For 12 crystals of space group Imm2, the following table gives the density of states near the Fermi level and formation energy as calculated with PBE in CP2K.

| crystal | DOS within 0.2 eV of the Fermi level (states/eV per atom) | formation energy (eV/atom) |
|---|---|---|
| TiAl2Co2W | 1.28 | -0.263 |
| TiAl2Ru2W | 1.22 | -0.222 |
| TiAl2Cu | 0.88 | -0.189 |
| Ca2MgCdPd | 0.60 | -0.436 |
| MnCrSe2 | 0.49 | -0.479 |
| WSi2C3 | 0.47 | 0.267 |
| HfTiCrN3 | 0.34 | -1.375 |
| HfNbWN3 | 0.33 | -0.990 |
| HfTa2Nb2C5 | 0.29 | -0.758 |
| ZrHf4C2N3 | 0.24 | -1.599 |
| SrAl2Ga2 | 0.24 | -0.330 |
| KScCuO3 | 0.18 | -1.753 |

Crystals with a higher density of states near the Fermi level tend to have a higher formation energy as well, though the relation is not strict. HfTiCrN3 and SrAl2Ga2 go against this tendency: HfTiCrN3 has the higher density of states near the Fermi level (0.34 states/eV per atom against 0.24 states/eV per atom), yet its formation energy is lower (-1.375 eV/atom against -0.330 eV/atom). Another exception appears with TiAl2Co2W and WSi2C3. The density of states near the Fermi level of TiAl2Co2W is higher, 1.28 states/eV per atom compared with 0.47 states/eV per atom for WSi2C3, but its formation energy (-0.263 eV/atom) is lower than that of WSi2C3 (0.267 eV/atom). The formation energy is highest for WSi2C3, at 0.267 eV/atom, and lowest for KScCuO3, at -1.753 eV/atom. The 3 crystals that contain nitrogen have a mean formation energy of -1.321 eV/atom, the others a mean of -0.463 eV/atom.